Calculated maximum atomic spin moment and formation energy for crystals of space group R32

Calculated values of maximum atomic spin moment and formation energy are given for 17 crystals of space group R32. The calculations used PBE in VASP 6.6.1. Mean atomic masses are given for reference and follow from the formulae.

| crystal | max. spin moment of an atom (μB) | mean atomic mass (u) | formation energy (eV/atom) |
|---|---|---|---|
| ScAl9Co3 | 0.00 | 35.7 | -0.440 |
| Mg8Ni3Pt3Si2 | 0.00 | 63.2 | -0.488 |
| Mg4Ni3Ge | 0.00 | 43.2 | -0.194 |
| Nb3V3Ga2 | 0.23 | 71.4 | -0.151 |
| CaTiRu2O6 | 0.69 | 38.6 | -1.724 |
| SrZrTi2O6 | 0.69 | 37.1 | -2.934 |
| ZrTi2PbO6 | 0.72 | 49.0 | -2.504 |
| LaTiAl2O6 | 0.92 | 33.7 | -2.939 |
| Li4Co3Si | 1.18 | 29.1 | -0.008 |
| Li4Co3Ge | 1.24 | 34.6 | 0.065 |
| CaHfFe2O6 | 2.66 | 42.6 | -2.123 |
| SrHfFe2O6 | 2.68 | 47.4 | -2.089 |
| TiCrO3 | 2.70 | 29.6 | -2.410 |
| BaHfFe2O6 | 3.12 | 52.4 | -2.022 |
| LaAl2FeO6 | 3.92 | 34.5 | -2.564 |
| LiFeC2O6 | 4.02 | 18.3 | -1.427 |
| Mn6TeSe5 | 4.04 | 71.0 | -0.407 |

Along the series CaHfFe2O6 2.66 μB, SrHfFe2O6 2.68 μB, BaHfFe2O6 3.12 μB, where one element moves down its group, the maximum atomic spin moment rises at every step. No clear link between the maximum atomic spin moment and the mean atomic mass appears in these data. Splitting the table, the 5 crystals that contain iron give a mean maximum atomic spin moment of 3.28 μB, and the rest give 1.03 μB. The maximum atomic spin moment is almost equal for LiFeC2O6 and Mn6TeSe5, at 4.02 μB and 4.04 μB, yet their mean atomic mass differs clearly, 18.3 u against 71.0 u.